### Table of density and mean nearest-neighbour distance for crystals of space group Pm

The density and mean nearest-neighbour distance shown here for 16 crystals of space group Pm come from r2SCAN calculations run in the unnamed plane-wave code.

```
crystal       density (g/cm³)  mean nearest-neighbour distance (Å)
Zr3TiPt4Si4            10.522                               2.5456
Co3PtSi3Ge              8.653                               2.2932
Co3Mo3Si2Sn2            8.276                               2.3694
Co2NiPtSi4              8.039                               2.2833
CaCdBi4O12              7.639                               2.1161
ZrWO5                   6.185                               1.8889
Ti4Ni3PdSi4             6.055                               2.4026
MgGaInSnN4              5.838                               2.0204
K2TaNbO6                5.792                               2.0925
Si2Ge4SnPb              5.467                               2.4716
GaIn3P4                 4.595                               2.4614
Si3Sn2C3                4.367                               1.9333
Mg2ZnCdSe4              4.329                               2.5254
Al3GaSb3P               4.229                               2.5263
Sr2AlGaSi2H2            3.619                               2.1029
Si7GeC8                 3.603                               1.8872
```

Density ranges from 3.603 g/cm³ for Si7GeC8 to 10.522 g/cm³ for Zr3TiPt4Si4. For this set of crystals, mean nearest-neighbour distance and density vary without any clear connection.

Averaged over the 3 crystals that contain platinum, the density is 9.071 g/cm³. For the rest it is 5.384 g/cm³. Close in mean nearest-neighbour distance (2.5456 Å and 2.5254 Å), Zr3TiPt4Si4 and Mg2ZnCdSe4 are clearly apart in density (10.522 g/cm³ and 4.329 g/cm³).